# Density and formation energy of crystals that contain tellurium

For 14 crystals that contain tellurium, the density and formation energy were calculated with rev-vdW-DF2 using VASP and are given below. The mean atomic mass is not a result of the calculations but follows from the chemical formula.

| crystal | structure | density (g/cm³) | formation energy (eV/atom) | mean atomic mass (u) |
|---|---|---|---|---|
| WTe3O12 | Pmm2 | 6.588 | −1.0312 | 47 |
| GeSnSb4Te2S6 | Cm | 5.139 | −0.3129 | 80 |
| TiMoTe2Se2 | P-6m2 | 6.586 | −0.5723 | 93 |
| TiMo3Te4Se4 | Pm | 6.881 | −0.5072 | 97 |
| CoTe2 | CdI2 type | 7.753 | −0.2235 | 105 |
| TiTe3 | P2_1/m | 6.647 | −0.5118 | 108 |
| Sn3Te2Se | P-3m1 | 6.250 | −0.3601 | 115 |
| InGeSb3Te7 | P3m1 | 6.384 | −0.1480 | 120 |
| WSn3Te7S | Pm | 6.851 | −0.0972 | 122 |
| SnTe | rock salt | 6.331 | −0.3130 | 123 |
| TiWTe4 | P-6m2 | 7.845 | −0.3159 | 124 |
| Pt4Te3Se4S | Pm | 9.733 | −0.1092 | 126 |
| ReSnTe4 | P-6m2 | 7.965 | 0.1387 | 136 |
| MnBi2Te4 | R-3m | 7.386 | −0.1507 | 140 |

A general tendency is observed for the formation energy and the mean atomic mass to rise together. One departure is seen for GeSnSb4Te2S6, whose formation energy of −0.3129 eV/atom is higher than the −0.5118 eV/atom of TiTe3, while its mean atomic mass of 80 u is lower than the 108 u of TiTe3. GeSnSb4Te2S6 and TiWTe4 are nearly alike in formation energy (−0.3129 eV/atom and −0.3159 eV/atom) yet differ clearly in mean atomic mass (80 u and 124 u).